# Crystals that contain sulfur: maximum atomic spin moment, band gap and density

So far, 9 crystals that contain sulfur have been calculated with PBEsol in VASP, and their maximum atomic spin moment, band gap and density are listed in the table. Mean atomic masses were taken from the formulas, not from the calculations.

```
crystal	structure	max. spin moment of an atom (μB)	band gap (eV)	density (g/cm³)	mean atomic mass (u)
Na5NiSN2	P4/mmm	0.477	0.0	2.2	25.97
Ba2SrRuS6	R-3	1.202	0.0	4.4	65.57
Ba2Co2S2OF2	I4/mmm	2.232	0.0	5.6	56.74
Cr2CuS4	spinel	2.627	0.0	4.3	42.25
Nd2SO2	P-3m1	2.823	0.0	6.7	70.51
MnAg2GeS4	I-42m	4.166	0.3	5.4	58.94
Mn5SeS4	Cm	4.192	0.0	3.8	48.19
MnCdS2	R3m	4.281	0.3	4.2	57.87
MnSO4	Cmcm	4.520	1.2	3.5	25.17
```

Among these crystals, Nd2SO2 has the highest density (6.7 g/cm³) and Na5NiSN2 the lowest (2.2 g/cm³). With some exceptions, the crystals whose density is higher also show a higher mean atomic mass. Against this trend, Ba2Co2S2OF2 has a higher density than Ba2SrRuS6 (5.6 g/cm³ and 4.4 g/cm³), but its mean atomic mass of 56.74 u is lower than the 65.57 u of Ba2SrRuS6. The lower density of Ba2SrRuS6 compared with Ba2Co2S2OF2 comes from the volume per atom, 24.9 Å³ against 16.8 Å³. That outweighs the heavier atoms of Ba2SrRuS6, since density is mean atomic mass divided by volume per atom. Of the crystals listed, 3 contain oxygen. Their mean density is 5.3 g/cm³, while the remaining ones average 4.0 g/cm³.